The table below lists the defect formation energy, outward shift of the neighbours and maximum shift of a host atom of 14 silicon vacancies, all calculated with SevenNet-0 in SevenNet 0.13.0.

| crystal | crystal structure | defect | defect formation energy (eV) | mean outward shift of neighbours (Å) | max. shift of a host atom (Å) |
|---|---|---|---|---|---|
| HfTiSi2O8 | P3 | Si vacancy (site 2 of 2), cell of 35 atoms | 13.768 | -0.5 | 2.6 |
| Si3Ge7 | R3m | Si vacancy (site 3 of 3), cell of 39 atoms | 1.147 | -0.5 | 2.0 |
| Y3Si2F | P-4m2 | Si vacancy, cell of 23 atoms | 0.715 | -0.1 | 0.8 |
| Si10SnC | Cm | Si vacancy (site 8 of 10), cell of 23 atoms | 1.991 | 0.3 | 0.7 |
| SiGe | Imm2 | Si vacancy (site 5 of 5), cell of 31 atoms | 1.714 | -0.2 | 0.3 |
| SiC | P6_3mc | Si vacancy (site 2 of 2), +4.5% biaxial strain in the (0001) plane, cell of 31 atoms | 7.554 | 0.2 | 0.3 |
| Si4Ge | R3m | Si vacancy (site 5 of 8), cell of 29 atoms | 2.345 | -0.2 | 0.3 |
| Nb3WSi8 | Immm | Si vacancy (site 1 of 3), cell of 35 atoms | 1.343 | 0.0 | 0.3 |
| Si3Ge4 | R3m | Si vacancy (site 2 of 6), cell of 41 atoms | 1.524 | -0.2 | 0.3 |
| Si7Sn | P3m1 | Si vacancy (site 3 of 7), cell of 31 atoms | 2.386 | -0.2 | 0.2 |
| Si3N4 | Fd-3m | Si vacancy (4-fold site), cell of 27 atoms | 7.015 | 0.2 | 0.2 |
| Si | I-43m | Si vacancy (site 4 of 4), cell of 45 atoms | 1.755 | -0.1 | 0.2 |
| CoNiSi4 | R-3m | Si vacancy (10-fold site), cell of 23 atoms | 0.814 | 0.0 | 0.1 |
| Mn2FeSi | Heusler | Si vacancy, cell of 31 atoms | 2.316 | -0.1 | 0.1 |

The Si vacancy in HfTiSi2O8 has the highest defect formation energy in the table, at 13.768 eV, while the Si vacancy in Y3Si2F has the lowest defect formation energy, at 0.715 eV. There is no clear trend linking the defect formation energy to the maximum shift of a host atom in this set. For the defect energies, the defects are neutral and the pure elements serve as the source and sink of atoms.